## The defect formation energy and outward shift of the neighbours of silver vacancies in crystals that contain silver

For this part of the work we calculated the defect formation energy and outward shift of the neighbours of 9 silver vacancies in crystals that contain silver, using PBEsol as implemented in VASP, and the results are collected in the table below.

| crystal | crystal structure | defect | defect formation energy (eV) | mean outward shift of neighbours (Å) |
|---|---|---|---|---|
| AlGaAg2Se4 | I-4 | Ag vacancy (site 2 of 2), cell of 31 atoms | 0.79 | -0.192 |
| Ag4TeSe | Pc | Ag vacancy (site 1 of 4), cell of 23 atoms | 0.23 | -0.092 |
| Na3In2Ag | Fd-3m | Ag vacancy, cell of 23 atoms | 0.80 | -0.037 |
| Ag7Au | Pmm2 | Ag vacancy (site 1 of 7), cell of 31 atoms | 0.85 | -0.034 |
| InAg3 | Cmmm | Ag vacancy (site 1 of 2), +0.5% biaxial strain in the (110) plane, cell of 31 atoms | 0.63 | -0.033 |
| SrAg2 | Imma | Ag vacancy, cell of 23 atoms | 0.37 | 0.000 |
| NaAgSe | P4/nmm | Ag vacancy, cell of 23 atoms | 0.59 | 0.021 |
| AgBr | rock salt | Ag vacancy, cell of 31 atoms | 0.06 | 0.073 |
| AgAuF4 | I4/mcm | Ag vacancy, cell of 23 atoms | 1.17 | 0.180 |

As far as this table shows, the defect formation energy and the outward shift of the neighbours vary independently of each other. The largest outward shift of the neighbours in the table belongs to the Ag vacancy in AgAuF4 (0.180 Å), and the smallest to the Ag vacancy in AlGaAg2Se4 (-0.192 Å).

The defects are taken to be neutral, and the energies quoted assume that atoms are exchanged with the pure elements.